# Calculated transverse speed of sound, lattice parameter c and lattice parameter b of crystals of space group P2/m that contain nitrogen

A table of 8 crystals of space group P2/m that contain nitrogen is given below, with the transverse speed of sound, lattice parameter c and lattice parameter b of each. These quantities were computed with PBEsol, and VASP 6.6.1 was used for the calculations.

| crystal | transverse speed of sound (km/s) | c (Å) | b (Å) |
|---|---|---|---|
| YSc2InN4 | 4.611 | 5.6914 | 3.28 |
| YScAlN3 | 4.990 | 7.7564 | 3.18 |
| YScAlInN4 | 4.327 | 5.5911 | 3.23 |
| Al2GaInN4 | 4.769 | 5.2345 | 3.01 |
| YSc2AlN4 | 5.375 | 5.5433 | 3.18 |
| YScAl2N4 | 5.181 | 5.3981 | 3.12 |
| Y2Sc2AlInN6 | 4.449 | 7.8507 | 3.28 |
| YSc2GaN4 | 4.673 | 5.6342 | 3.20 |

The lowest transverse speed of sound in this set, 4.327 km/s, belongs to YScAlInN4, and the highest transverse speed of sound, 5.375 km/s, belongs to YSc2AlN4. A higher transverse speed of sound mostly goes with a smaller lattice parameter b in this table, but not in every case. An exception to this tendency is formed by YSc2AlN4 and Al2GaInN4. The transverse speed of sound of YSc2AlN4 is higher (5.375 km/s against 4.769 km/s), yet its lattice parameter b (3.18 Å) is larger than that of Al2GaInN4 (3.01 Å). A mean transverse speed of sound of 4.539 km/s is found for the 4 crystals that contain indium, and one of 5.055 km/s for all the others.